This table gives calculated values of the elastic constant C12, Debye temperature, volume per atom and elastic constant C44 for 11 crystals of space group I-4m2. The calculations used r2SCAN as implemented in the unnamed plane-wave code.

```
crystal,C12 (GPa),elastic Debye temperature (K),volume per atom (Å³),C44 (GPa)
CaCoNiSn2,33.82,240.63,20.4,16
In5Sb2P3,24.66,250.92,29.3,36
Zn5Se2S3,33.45,323.75,20.8,46
Ga3SbAs2,21.02,316.45,24.7,52
Ti2Mo2CN,155.59,491.64,12.6,76
HfPtRuSi2,161.07,390.71,15.4,77
LuNbGe2O8,74.38,546.36,11.7,85
CaCoNiSi2,53.10,509.90,14.9,91
HfNiRuSi2,152.02,452.09,14.3,97
Zr2HfTiN4,119.49,651.81,11.4,136
AlGa2N3,52.69,706.77,11.1,170
```

The volume per atom and the Debye temperature broadly move in opposite directions: where the volume per atom is larger, the Debye temperature is mostly lower. Ga3SbAs2 and CaCoNiSn2 go against this tendency. The volume per atom of Ga3SbAs2 is larger (24.7 Å³ against 20.4 Å³), while its Debye temperature is higher: 316.45 K against 240.63 K. The volume per atom ranges from 11.1 Å³ for AlGa2N3 to 29.3 Å³ for In5Sb2P3. Of the crystals listed, 3 contain nitrogen. Their mean volume per atom is 11.7 Å³, while that of the others is 18.9 Å³.